## A look at distance to the site's neighbours and change in volume per atom in point defects in crystals that contain tellurium

Here are 17 point defects in crystals that contain tellurium, with their distance to the site's neighbours and change in volume per atom as calculated with optB88-vdW using CP2K 2026.2.

\begin{tabular}{lrrrr}
\hline
crystal & crystal structure & defect & mean distance to neighbours (Å) & change in volume (\%) \\
\hline
Cd2TeSe & P-4m2 & P-doped, −2.4\% biaxial strain in the (001) plane, cell of 32 atoms & 2.527 & -1.3 \\
WTeSe & P-6m2 & Bi-doped, cell of 24 atoms & 3.088 & 6.1 \\
CuAgHgSnTe4 & I-4 & Mg-doped, cell of 40 atoms & 2.830 & 1.7 \\
LaTeCl & Pnma & 25\% Br & 3.591 & -1.5 \\
NbWTe2S2 & P-6m2 & Re-doped, cell of 24 atoms & 2.454 & 0.5 \\
W2TeSe3 & P3m1 & 8.33\% Cl & 2.538 & -1.1 \\
TaWTe4 & P-6m2 & 25\% Sb & 3.002 & -2.6 \\
WTe2 & P6\_3/mmc & As-doped, cell of 24 atoms & 2.558 & -1.8 \\
WMoTe2Se2 & P3m1 & 25\% Sb & 2.877 & -1.0 \\
W3MoTe2Se6 & Pmm2 & I-doped, cell of 24 atoms & 2.807 & -0.3 \\
NbMoTeSe3 & P3m1 & As-doped, cell of 24 atoms & 2.585 & -0.6 \\
PdTeSe & P3m1 & I-doped, cell of 27 atoms & 2.792 & 3.1 \\
Bi2Te3 & R-3m & As-doped, cell of 35 atoms & 2.878 & -1.7 \\
Cs2TeI6 & Fm-3m & Se-doped, cell of 36 atoms & 2.883 & -1.5 \\
In4PbTe3 & I4/mcm & 16.7\% Br & 3.594 & 0.0 \\
TaWTe2Se2 & P3m1 & Sb-doped, cell of 24 atoms & 2.773 & 1.1 \\
TaNbTe2SeS & P3m1 & N-doped, cell of 36 atoms & 2.048 & -0.7 \\
\hline
\end{tabular}

Set side by side, the changes in volume per atom and distances to the site's neighbours in the table do not follow each other in any obvious way. The 3 crystals that contain niobium have a mean distance to the site's neighbours of 2.362 Å, the others one of 2.910 Å. Looking at distance to the site's neighbours alone, In4PbTe3 with 16.7% Br leads with 3.594 Å, and N-doped TaNbTe2SeS trails with 2.048 Å.